Results for crystals of space group R-3m: elastic constant C13 and band gap

Below are 11 crystals of space group R-3m. For each, the elastic constant C13 and band gap were calculated. The calculations used PBEsol in VASP.

| crystal | C13 (GPa) | band gap (eV) |
|---|---|---|
| ZrVN2 | 208.63 | 0.000 |
| Ca2AuBrO2 | 37.61 | 2.788 |
| ScCuSe2 | 48.32 | 0.716 |
| In2SbP | 51.50 | 0.000 |
| Ga4C3 | 55.70 | 0.197 |
| Bi4Te2Se | 30.31 | 0.000 |
| Hf2AgN3 | 102.82 | 1.634 |
| Re2W3 | 221.56 | 0.000 |
| LiSbTe2 | 22.07 | 0.667 |
| TlBiSe2 | 31.93 | 0.000 |
| Na3AgO2 | 29.48 | 1.307 |

In elastic constant C13, Re2W3 leads the table with 221.56 GPa. LiSbTe2 comes last with 22.07 GPa. Knowing the elastic constant C13 of a crystal in this table says little about its band gap.

PBEsol usually gives band gaps below the measured values.